## Crystals of space group Pm that contain silicon and their calculated lattice parameter a and formation energy

What you see in the table are the lattice parameter a and formation energy of 17 crystals of space group Pm that contain silicon, calculated with rev-vdW-DF2 using VASP 6.6.1.

| crystal | a (Å) | formation energy (eV/atom) |
|---|---|---|
| SiGeSn2 | 7.485 | 0.0965 |
| Nb3Ru3Si2GeSn | 6.105 | −0.2313 |
| Nb3Co3Si2GeSn | 6.193 | −0.2928 |
| Nb3Ir3Si2GeSn | 6.172 | −0.3255 |
| Nb3Ni3Si2GeSn | 6.264 | −0.3351 |
| TaNb2PdSi4 | 5.366 | −0.3618 |
| Nb3Pt3Si2GeSn | 6.603 | −0.4019 |
| TiSiP2I2 | 6.353 | −0.4346 |
| HfV3Si4 | 4.914 | −0.4401 |
| TiNb2PdSi4 | 5.182 | −0.4574 |
| HfTi3Si4 | 5.063 | −0.7662 |
| SiAs2TeO8 | 4.737 | −1.4779 |
| MoSiAs2O8 | 4.849 | −1.8028 |
| WSiAs2O8 | 4.874 | −1.8222 |
| WSiP2O8 | 4.740 | −1.8960 |
| WSiSb2O8 | 5.019 | −1.9617 |
| WSiBi2O8 | 4.914 | −1.9726 |

- Of all the crystals here, SiGeSn2 has the largest lattice parameter a, at 7.485 Å, and SiAs2TeO8 has the smallest, at 4.737 Å.
- Roughly speaking, the crystals that have the larger lattice parameter a are also the ones with the higher formation energy, though there are exceptions.
- One pair that breaks the pattern is Nb3Pt3Si2GeSn and Nb3Ru3Si2GeSn. The lattice parameter a of Nb3Pt3Si2GeSn is 6.603 Å and that of Nb3Ru3Si2GeSn is 6.105 Å, yet the formation energy of Nb3Pt3Si2GeSn, −0.4019 eV/atom, is lower than the −0.2313 eV/atom of Nb3Ru3Si2GeSn.
- The lattice parameter a in WSiP2O8 4.740 Å, WSiAs2O8 4.874 Å, WSiSb2O8 5.019 Å, WSiBi2O8 4.914 Å, where one element steps down its group, neither increases nor decreases throughout.
- HfV3Si4 and WSiAs2O8 have nearly the same lattice parameter a, 4.914 Å and 4.874 Å, but their formation energy differs clearly: −0.4401 eV/atom against −1.8222 eV/atom.